## Maximum shift of a host atom and outward shift of the neighbours of point defects in crystals that contain lanthanum

For 12 point defects in crystals that contain lanthanum, the maximum shift of a host atom and outward shift of the neighbours were computed at the MACE-MPA-0+D3(BJ) level in MACE 0.3.16 and are listed here.

| crystal | crystal structure | defect | max. shift of a host atom (Å) | mean outward shift of neighbours (Å) |
|---|---|---|---|---|
| LaTa2AlO8 | C2 | Ta vacancy (6-fold site), cell of 35 atoms | 1.64 | 0.68 |
| LaTaO4 | Cmc2_1 | La vacancy, cell of 23 atoms | 0.96 | 0.10 |
| La2SnPbO6 | R-3 | La vacancy, cell of 29 atoms | 0.63 | 0.36 |
| La2SO2 | P-3m1 | La vacancy, cell of 29 atoms | 0.40 | 0.40 |
| LaYO3 | P3m1 | O vacancy (3-fold site), cell of 29 atoms | 0.31 | 0.09 |
| LaScNb2O8 | I-4 | O vacancy (site 2 of 2), cell of 23 atoms | 0.30 | -0.01 |
| LaYAl2O6 | R32 | Y vacancy, cell of 39 atoms | 0.28 | 0.28 |
| LaAlO3 | I4/mcm | La vacancy, cell of 39 atoms | 0.28 | 0.09 |
| LaFeO3 | R-3c | La vacancy, cell of 29 atoms | 0.24 | 0.24 |
| LaSc3N4 | Cmmm | N vacancy (next to 2 La and 4 Sc), cell of 31 atoms | 0.23 | 0.09 |
| KLaTi2O6 | Amm2 | K vacancy, cell of 39 atoms | 0.22 | 0.02 |
| LaZnPO | P4/nmm | Zn vacancy, −2.4% biaxial strain in the (001) plane, cell of 31 atoms | 0.18 | -0.07 |

The maximum shift of a host atom ranged from 0.18 Å for the Zn vacancy in LaZnPO to 1.64 Å for the Ta vacancy in LaTa2AlO8. Crystals with a larger maximum shift of a host atom mostly had a larger outward shift of the neighbours as well, though not in every case. The O vacancy in LaYO3 and the La vacancy in LaFeO3 went against the tendency. The maximum shift of a host atom was larger for the O vacancy in LaYO3 (0.31 Å) than for the La vacancy in LaFeO3 (0.24 Å), while the outward shift of the neighbours of the O vacancy in LaYO3 (0.09 Å) was smaller than that of the La vacancy in LaFeO3 (0.24 Å).